Below are net spin moments per atom of 9 crystals of space group C2/m. None of the values is measured. They were computed in GPAW 26.7.0 with PBEsol. Mean atomic mass is derived from the formula. It is not an output of the calculations.

\begin{tabular}{lrr}
\hline
crystal & net moment per atom (μB) & mean atomic mass (u) \\
\hline
NaCrO2 & 0.00 & 26.75 \\
MnAu & 0.00 & 125.95 \\
Fe6Co4NiPt & 1.93 & 68.71 \\
MnPb2S3 & 0.00 & 94.25 \\
CrAgS2 & 0.00 & 56.00 \\
Co3Pd & 1.37 & 70.80 \\
Zr2TiNbO8 & 0.05 & 37.60 \\
NaNiO2 & 0.25 & 28.42 \\
Ti3Cr2N5 & 0.38 & 31.76 \\
\hline
\end{tabular}

There is no clear pattern between the net spin moment per atom and the mean atomic mass in this data.